## Calculated density and volume per atom for crystals that contain silicon

For 20 crystals that contain silicon, the density and volume per atom were calculated with MACE-MPA-0 in MACE. The results are listed in the table below.

\begin{tabular}{lrrr}
\hline
crystal & structure & density (g/cm³) & volume per atom (Å³) \\
\hline
Si3Sn4Pb9 & P3m1 & 7.03 & 35.8 \\
Si7Sn9 & Cmm2 & 4.66 & 28.2 \\
SiGe4Sn3 & Cm & 5.12 & 27.4 \\
Si3Sn2 & R-3m & 4.11 & 26.0 \\
Si3Sn & P3 & 3.53 & 23.9 \\
SiGe & I2\_12\_12\_1 & 3.85 & 21.7 \\
Si3Ge & Pmn2\_1 & 3.09 & 21.1 \\
TiSiO4 & P6\_3mc & 1.86 & 20.8 \\
CeMoSi & P4/nmm & 7.25 & 20.2 \\
SiGe3C2S2O2 & P1 & 3.51 & 17.3 \\
TaSiGe & Cm & 10.01 & 15.6 \\
Hf2TiCo3SiGe2 & Pm & 9.58 & 14.5 \\
WSiGe & Ibam & 10.94 & 14.4 \\
FeCoSi4 & P4/mmm & 4.84 & 13.0 \\
Co3Pd2PtSi3 & Amm2 & 9.79 & 12.6 \\
SrLi2SiO4 & P3\_121 & 3.42 & 11.7 \\
TaSi8SnC10 & Pm & 4.66 & 11.5 \\
Hf2TiSiO8 & Pm & 6.77 & 11.5 \\
MgSiO3 & R-3 & 3.69 & 9.0 \\
Si3GeO8 & P2 & 4.75 & 8.3 \\
\hline
\end{tabular}

No crystal in the table exceeds the density of WSiGe, which is 10.94 g/cm³, and none falls below that of TiSiO4, which is 1.86 g/cm³. In this set of crystals, volume per atom and density appear to be unrelated.

For a crystal, the density is the ratio of mean atomic mass to volume per atom. Expressed in u and Å³, this ratio times 1.6605 gives the density in g/cm³. Of the crystals in the table, 3 contain cobalt. Their mean density is 8.07 g/cm³, against 5.19 g/cm³ for the remaining crystals.